**Results for point defects in crystals that contain phosphorus: distance to the site's neighbours and change in volume per atom**

Using the chgnet package at the CHGNet 0.3.0 level, we calculated the distance to the site's neighbours and change in volume per atom of 14 point defects in crystals that contain phosphorus. The results are tabulated below.

```
crystal,crystal structure,defect,mean distance to neighbours (Å),change in volume (%)
Ti6P5C,P2/m,10% O,2.304,-3.023
Ga2In4Sb3P3,Pmm2,"Ge-doped, cell of 24 atoms",2.677,-1.747
In5AsP4,R3m,"Si-doped, cell of 40 atoms",2.549,0.030
GaInP2,R3m,25% Zn,2.410,0.129
GaAlP2,P3m1,4.17% Se,2.584,0.395
GaIn3P4,P-43m,"Si-doped, cell of 32 atoms",2.505,0.458
Al5GaAs2P4,Cm,"Ge-doped, cell of 36 atoms",2.484,0.740
AlP,zinc blende,"Ge-doped, cell of 32 atoms",2.490,0.915
Al2AsP,R3m,"Ge-doped, cell of 32 atoms",2.494,1.148
CaCd2P2,P-3m1,"Se-doped, cell of 30 atoms",2.947,1.199
BP,wurtzite,"Te-doped, cell of 36 atoms",2.230,2.381
Mn2P,P-62m,"Te-doped, cell of 27 atoms",2.648,3.960
AlGa5P6,P3m1,20% Sn,2.604,4.315
Zn2PHO5,P-1,12.5% Sb,2.295,6.463
```

Within this set, knowing the change in volume per atom of a crystal says little about its distance to the site's neighbours.